The minimum direct gaps of 10 crystals that contain titanium were computed at the HSEsol level with VASP. The table below collects the results. All structures used here had been relaxed beforehand with LDA. The mean atomic mass followed from the formula and was not part of the calculated results.

| crystal | structure | minimum direct gap (eV) | mean atomic mass (u) |
|---|---|---|---|
| Zr3TiSe8 | Pmm2 | 1.0 | 79.4 |
| Hf3TiO8 | Immm | 4.3 | 59.3 |
| Ba2TiSnO6 | Pmm2 | 4.1 | 53.7 |
| Ba2ZrTiO6 | Pmm2 | 4.1 | 51.0 |
| BaTiO3 | R3m | 3.7 | 46.6 |
| BaSrTi2O6 | Fm-3m | 3.3 | 41.7 |
| Ca2TiSnO6 | P4/mmm | 4.0 | 34.3 |
| Ti3SnO8 | C2/m | 3.2 | 32.5 |
| TiO2 | P3_121 | 5.2 | 26.6 |
| TiO2 | P4_2/mnm | 3.4 | 26.6 |

In these results, minimum direct gap and mean atomic mass did not appear to be related in any clear way. Of all entries, the minimum direct gap of TiO2 (P3_121) was largest (5.2 eV), and that of Zr3TiSe8 was smallest (1.0 eV).